## Calculated densities of states near the Fermi level for crystals of four elements

I ran LDA calculations in Quantum ESPRESSO on 10 crystals of four elements, and the table below collects their densities of states near the Fermi level. Before these calculations, all structures were relaxed with r2SCAN. The column for mean atomic mass is derived from each formula, not computed.

| crystal | DOS within 0.2 eV of the Fermi level (states/eV per atom) | mean atomic mass (u) |
|---|---|---|
| TaCoIrRu (Pmmm) | 0.868 | 133.29 |
| CdPb2SeS2 (I4/mmm) | 0.028 | 111.65 |
| HfW2CN2 (P3m1) | 0.438 | 97.70 |
| HfMoCN (I-4m2) | 0.499 | 75.11 |
| HfTiSi2Ge2 (C2) | 0.352 | 71.30 |
| HfTi3Si2Ge2 (Pmmm) | 0.583 | 65.44 |
| WMo2Si5Ge (Cm) | 0.098 | 65.42 |
| KBaTa2O6 (Fm-3m) | 0.164 | 63.43 |
| Ba2CoWO6 (Fm-3m) | 0.476 | 61.34 |
| Co2CuPtO4 (P2/m) | 0.313 | 55.06 |

The density of states near the Fermi level is highest for TaCoIrRu and lowest for CdPb2SeS2, at 0.868 states/eV per atom and 0.028 states/eV per atom respectively. Across this table, knowing the mean atomic mass says little about the density of states near the Fermi level. Mean density of states near the Fermi level: 0.552 states/eV per atom for the 3 crystals that contain cobalt, 0.309 states/eV per atom for all others.